## Computed values of maximum zone-centre phonon frequency without LO shift, effective hole mass and effective electron mass for crystals of three elements

The table below lists the maximum zone-centre phonon frequency without LO shift, effective hole mass and effective electron mass of 19 crystals of three elements, as I calculated them with PBEsol in VASP. Unlike the other columns, the mean atomic mass comes from the formula, not from the calculations.

| crystal | structure | max. phonon at Γ, no LO shift (cm⁻¹) | hole mass (mₑ) | electron mass (mₑ) | mean atomic mass (u) |
|---|---|---|---|---|---|
| ZnCdSe2 | P6_3mc | 232 | 0.19 | 0.068 | 83.93 |
| Zn3Te2S | I-4m2 | 266 | 0.21 | 0.104 | 80.57 |
| MgZn5Te6 | Pmm2 | 269 | 0.21 | 0.097 | 93.07 |
| Cd3SeS2 | I-4m2 | 280 | 0.22 | 0.086 | 80.05 |
| ZrSi4C5 | R3m | 901 | 0.33 | 0.312 | 26.36 |
| Ag3IBr2 | I4/mmm | 127 | 0.38 | 0.176 | 101.72 |
| NaYSe2 | R-3m | 218 | 0.41 | 0.483 | 67.46 |
| ZrHgS3 | R-3c | 385 | 0.43 | 0.331 | 77.60 |
| Zr2SN2 | P6_3/mmc | 630 | 0.45 | 0.424 | 48.50 |
| Mg3Hg2S5 | I-4m2 | 377 | 0.50 | 0.179 | 63.44 |
| TiRhAs | half-Heusler | 258 | 0.59 | 0.590 | 75.23 |
| GaCuS2 | P6_3/mmc | 460 | 0.60 | 0.286 | 49.35 |
| CaZn3O4 | R3m | 598 | 0.99 | 0.206 | 37.53 |
| K3BrO | Pm-3m | 246 | 1.17 | 0.345 | 42.64 |
| ZrCoSb | half-Heusler | 238 | 1.22 | 1.674 | 90.64 |
| Hf3GeO8 | P-4m2 | 724 | 1.29 | 0.345 | 61.34 |
| CdSnO3 | R3c | 676 | 2.08 | 0.150 | 55.82 |
| YGaO3 | C2/m | 699 | 2.12 | 0.400 | 41.33 |
| Li4SiO4 | Cmcm | 922 | 2.67 | 0.611 | 13.32 |

As a rule, the maximum zone-centre phonon frequency without LO shift falls as the mean atomic mass rises in this table, though not in every case. The tendency does not hold for MgZn5Te6 and NaYSe2. The mean atomic mass of MgZn5Te6 is higher (93.07 u against 67.46 u), but its maximum zone-centre phonon frequency without LO shift (269 cm⁻¹) is higher than that of NaYSe2 (218 cm⁻¹). In this table the highest maximum zone-centre phonon frequency without LO shift belongs to Li4SiO4, with 922 cm⁻¹, and the lowest maximum zone-centre phonon frequency without LO shift to Ag3IBr2, with 127 cm⁻¹.